Films with (11-20) faces that contain carbon and their calculated minimum direct gap, electron affinity and ionisation energy

This entry collects the minimum direct gap, electron affinity and ionisation energy of 10 films with (11-20) faces that contain carbon. The values are results of LDA calculations performed with CP2K. Structural relaxation preceded these calculations and was carried out with PBEsol.

```
crystal           crystal structure   film  minimum direct gap (eV)  electron affinity (eV)  ionisation energy (eV)
Si5Ge4C(11-20)                  R3m  3.8 Å                    0.700                    4.51                    5.12
GeSn3C2(11-20)                 P3m1  3.7 Å                    0.665                    4.38                    4.94
ZrSiC2(11-20)                   R3m  6.6 Å                    0.828                    3.20                    3.89
VGaC2(11-20)                 P6_3mc  8.2 Å                    0.441                    4.39                    4.75
Si2GeC(11-20)                  P3m1  3.4 Å                    0.631                    4.38                    4.98
Ca2Y2As2C(11-20)              P-6m2  4.2 Å                    0.265                    3.01                    3.18
Al4C3(11-20)                   R-3m  6.7 Å                    1.694                    3.47                    4.87
In2CS(11-20)                    R3m  3.8 Å                    1.490                    4.42                    5.42
Si2Ge5C(11-20)                 P3m1  3.8 Å                    0.644                    4.38                    5.00
Al2CS(11-20)                    R3m  3.4 Å                    1.915                    2.94                    4.83
```

At the upper end of the range in minimum direct gap stands Al2CS(11-20), with 1.915 eV. At the lower end stands Ca2Y2As2C(11-20), with 0.265 eV. For the crystals listed, knowledge of the minimum direct gap gives little indication of the ionisation energy.